GPAW was used with revPBE to calculate the density of states near the Fermi level and mean nearest-neighbour distance of 6 single layers. The table gives the results.

| crystal | DOS within 0.2 eV of the Fermi level (states/eV per atom) | mean nearest-neighbour distance (Å) |
|---|---|---|
| ZrSnSe4 | 0.2 | 2.724 |
| TiSe2 | 0.3 | 2.580 |
| ReWTe4 | 0.3 | 2.714 |
| In2Te3 | 0.4 | 2.972 |
| PtWTe4 | 0.8 | 2.747 |
| NbSeS | 0.9 | 2.534 |

No clear trend links the density of states near the Fermi level to the mean nearest-neighbour distance in these crystals. For NbSeS, the density of states near the Fermi level is 0.9 states/eV per atom. No other crystal here reaches that. At the other end stands ZrSnSe4, with 0.2 states/eV per atom.